**Films that contain gallium: minimum direct gap and ionisation energy**

The table lists 8 films that contain gallium. For each one it gives the minimum direct gap and ionisation energy. All values were calculated with PBEsol in VASP. Structure relaxation was a separate step. It used another method, r2SCAN.

| crystal | crystal structure | film | minimum direct gap (eV) | ionisation energy (eV) |
|---|---|---|---|---|
| AgGaS2(110) | I-42d | 8.2 Å | 1.82 | 6.00 |
| Al2GaAs3(010) | Imm2 | 12.2 Å | 1.52 | 5.17 |
| InGaZnO4(11-20) | R3m | 8.2 Å | 1.52 | 6.03 |
| AlGa2In2Sb5(11-20) | R3m | 9.0 Å | 0.92 | 4.66 |
| Ga2SbAs(11-20) | P3m1 | 10.6 Å | 0.78 | 4.85 |
| SrGaSiH(11-20) | P3m1 | 8.4 Å | 0.70 | 3.92 |
| Al2GaInN4(100) | I-4 | 11.3 Å | 0.66 | 4.92 |
| GaSb(10-10) | wurtzite | 7.6 Å | 0.66 | 4.58 |

- SrGaSiH(11-20) has the lowest ionisation energy of all entries. InGaZnO4(11-20) has the highest ionisation energy.
- Crystals with a larger minimum direct gap tend to have a higher ionisation energy as well.
- Not all crystals follow it. AlGa2In2Sb5(11-20) has a larger minimum direct gap than Al2GaInN4(100), 0.92 eV versus 0.66 eV. Its ionisation energy, however, is lower: 4.66 eV versus 4.92 eV.